**Lattice parameter b, band gap and lattice parameter a across crystals of space group Cmc2_1 that contain nitrogen**

Below are 8 crystals of space group Cmc2_1 that contain nitrogen. The lattice parameter b, band gap and lattice parameter a in the table come from LDA calculations run in CP2K. The mean atomic mass is given by the composition, so it does not come out of the calculations.

```
crystal	b (Å)	band gap (eV)	mean atomic mass (u)	a (Å)
Ga3AsN2	5.903	1.358	52	10.30
GaIn2N3	5.890	0.378	57	10.21
YAl2N3	5.686	2.127	31	10.03
Ti2N2O	5.884	2.082	28	9.97
AlGa2N3	5.429	2.819	35	9.41
NaSi2N3	5.455	4.497	20	9.41
Ge2N2O	5.700	3.329	38	9.22
Si2N2O	5.448	5.939	20	8.85
```

There is a tendency for the band gap to be smaller where the lattice parameter a is larger. Ga3AsN2 and GaIn2N3 go against this: the lattice parameter a of Ga3AsN2 is larger (10.30 Å against 10.21 Å), yet its band gap is larger (1.358 eV against 0.378 eV). The extremes of the lattice parameter a are Ga3AsN2 at 10.30 Å and Si2N2O at 8.85 Å. Averaged over the 3 entries that contain oxygen, the lattice parameter a is 9.35 Å. The remaining crystals average 9.87 Å.